Below we give the degree of spin polarisation near the Fermi level and volume per atom for 13 crystals that contain iron, as calculated with PBE in VASP. The mean atomic mass column reflects the composition only and is not a result of the calculations.

| crystal | mean atomic mass (u) | degree of spin polarisation (%) | volume per atom (Å³) |
|---|---|---|---|
| LaCrFeO4 (R3m) | 44 | 31 | 13.9 |
| Ti2MnFe (P4/mmm) | 52 | 46 | 13.1 |
| Fe5Ni (P-3m1) | 56 | 61 | 11.8 |
| Fe2Co3 (I4/mmm) | 58 | 59 | 11.4 |
| FeCoNi2 (P4mm) | 58 | 66 | 11.1 |
| Fe2Co7Ni (P3m1) | 58 | 62 | 11.0 |
| TiFeAs (P-62m) | 60 | 17 | 13.8 |
| Fe3Co2Pd (P4/mmm) | 65 | 59 | 12.3 |
| Fe2SbP (P-6m2) | 66 | 29 | 14.8 |
| Fe2NiRh (P4/mmm) | 68 | 74 | 12.5 |
| Fe3Pd (P-6m2) | 68 | 74 | 13.0 |
| La2Al3Fe (R-3m) | 69 | 28 | 21.3 |
| MnFeNi3Pd3 (P-4m2) | 76 | 55 | 13.1 |

Ti2MnFe and Fe3Pd show that a similar volume per atom (13.1 Å³, 13.0 Å³) does not imply a similar degree of spin polarisation near the Fermi level (46 %, 74 %). The volume per atom and the degree of spin polarisation near the Fermi level run in opposite directions: where the volume per atom is larger, the degree of spin polarisation near the Fermi level is usually lower. One exception is Fe3Pd: its volume per atom is larger than that of Fe2Co3 (13.0 Å³ against 11.4 Å³), yet its degree of spin polarisation near the Fermi level is higher (74 % against 59 %).